## Tabulated longitudinal speed of sound, density and bulk modulus for crystals of space group Cm

Here we turn to 11 crystals of space group Cm. Their longitudinal speed of sound, density and bulk modulus, as listed in the table, come from calculations with PET-OMat-S performed in UPET.

| crystal | longitudinal speed of sound (km/s) | density (g/cm³) | bulk modulus (GPa) |
|---|---|---|---|
| Zr2Hf2CN3 | 6.5 | 10.149 | 236.99 |
| NiCuRu2 | 5.5 | 10.633 | 223.30 |
| ZnGaCuS3 | 5.3 | 4.183 | 71.90 |
| Nb3Co6PtW3 | 5.3 | 12.816 | 224.91 |
| Zr2Hf2NbN5 | 6.5 | 9.945 | 253.45 |
| MgMnTeSe | 4.3 | 5.129 | 54.95 |
| Nb3Co6CuW3 | 5.5 | 11.910 | 219.21 |
| ZnCdCo2O4 | 5.3 | 5.565 | 116.19 |
| Ni7PtSi8 | 6.0 | 6.863 | 166.32 |
| Al4In2As5P | 5.1 | 4.139 | 62.63 |
| TaWMo3 | 5.4 | 13.305 | 248.93 |

The table shows a general tendency for the bulk modulus to rise with the longitudinal speed of sound, even if individual crystals depart from it. A comparison of Ni7PtSi8 with Nb3Co6PtW3 runs the other way. With 6.0 km/s against 5.3 km/s, the longitudinal speed of sound of Ni7PtSi8 is higher, while its bulk modulus, 166.32 GPa against 224.91 GPa, is lower.

It should be kept in mind that calculations like these cannot tell whether all of the crystals can be made. Several exist only on paper.